Values of density of states near the Fermi level, Fermi velocity and volume per atom are given for 13 crystals that contain tungsten. All were calculated with PBE in SIESTA 5.4.2.

| crystal | structure | DOS within 0.2 eV of the Fermi level (states/eV per atom) | mean Fermi velocity (×10⁵ m/s) | volume per atom (Å³) |
|---|---|---|---|---|
| VWN2 | Pmm2 | 0.49 | 3.78 | 9.580 |
| NbWC2 | R-3m | 0.43 | 6.85 | 10.903 |
| WN | C2/m | 0.19 | 5.69 | 11.209 |
| NiW | P4/mmm | 0.96 | 3.78 | 13.468 |
| CuW | P4/mmm | 0.80 | 4.82 | 14.084 |
| AlRu2W | Heusler | 1.04 | 2.43 | 14.467 |
| TiWSi2 | Pmm2 | 0.42 | 5.72 | 14.818 |
| PtW | P4/mmm | 0.79 | 4.43 | 15.597 |
| TaRuWMo | F-43m | 0.79 | 3.85 | 15.959 |
| TaW2Mo | Cmm2 | 0.40 | 7.12 | 16.555 |
| NbWMo | Fmm2 | 0.50 | 7.56 | 16.654 |
| AgW | Cmmm | 0.71 | 5.38 | 16.912 |
| NbW3 | Cu3Au type | 1.47 | 3.42 | 17.002 |

AlRu2W has the lowest Fermi velocity in the table, at 2.43 ×10⁵ m/s. The highest Fermi velocity, 7.56 ×10⁵ m/s, is found for NbWMo. Crystals with a higher Fermi velocity tend to have a lower density of states near the Fermi level.

An exception is NbWMo: its Fermi velocity is higher than that of WN (7.56 ×10⁵ m/s against 5.69 ×10⁵ m/s), but its density of states near the Fermi level is higher (0.50 states/eV per atom against 0.19 states/eV per atom). For the 3 entries that contain molybdenum, the mean Fermi velocity is 6.18 ×10⁵ m/s, compared with 4.63 ×10⁵ m/s for all other entries.